Calculated mean nearest-neighbour distance and density for crystals of space group C2/m

What follows is a table of 10 crystals of space group C2/m. The mean nearest-neighbour distance and density in it were calculated at the MACE-MPA-0 level with MACE 0.3.16.

| crystal | mean nearest-neighbour distance (Å) | density (g/cm³) |
|---|---|---|
| Na | 3.7215 | 1.0 |
| Si3Ge2 | 2.3827 | 3.6 |
| VO2 | 1.8206 | 3.8 |
| TiAl | 2.7802 | 3.8 |
| Si3SnO8 | 1.8160 | 5.0 |
| Ge7TeSe6 | 2.8265 | 5.7 |
| In4GeO8 | 2.0288 | 6.0 |
| LuAlO3 | 1.9551 | 7.3 |
| Sc4CoIr7 | 2.6807 | 13.4 |
| Ti4CoIr7 | 2.6174 | 14.3 |

Of all the entries, Si3SnO8 has the smallest mean nearest-neighbour distance (1.8160 Å), while Na has the largest (3.7215 Å). If you compare the mean nearest-neighbour distance column with the density column, there is no clear pattern between them in this set.